**Table: mean nearest-neighbour distance, degree of spin polarisation near the Fermi level, formation energy and density of states near the Fermi level for crystals of space group P4/mmm**

I calculated the mean nearest-neighbour distance, degree of spin polarisation near the Fermi level, formation energy and density of states near the Fermi level of 10 crystals of space group P4/mmm with PBE in VASP. The results are in the table.

```
crystal	mean nearest-neighbour distance (Å)	degree of spin polarisation (%)	formation energy (eV/atom)	DOS within 0.2 eV of the Fermi level (states/eV per atom)
K2FeCuH6	1.8725	79.15	0.04	0.45
Fe2Co2N	2.0215	46.90	-0.02	0.92
Lu2VCrO6	2.0429	34.08	-2.50	0.32
Sr2VMnO6	2.0699	23.69	-2.54	0.21
Mn6GeSnC2	2.0730	38.66	-0.09	0.77
Ba2TaRuO6	2.1688	37.70	-2.46	0.29
Fe3Co	2.4641	10.95	-0.05	0.55
Ni7Au	2.4944	79.97	0.06	1.74
Fe5Co3Pt2	2.5213	58.56	-0.11	0.75
Fe2PdRh	2.6431	30.95	-0.03	1.06
```

As a tendency, a higher formation energy goes with a higher density of states near the Fermi level. Compare K2FeCuH6 with Mn6GeSnC2: formation energy 0.04 eV/atom against -0.09 eV/atom, density of states near the Fermi level 0.45 states/eV per atom against 0.77 states/eV per atom. The formation energy of K2FeCuH6 is higher, and still its density of states near the Fermi level is lower.

Ni7Au has the highest formation energy in the table (0.06 eV/atom). The lowest formation energy belongs to Sr2VMnO6 (-2.54 eV/atom). The 3 crystals that contain oxygen have a mean formation energy of -2.50 eV/atom. For the others the mean is -0.03 eV/atom.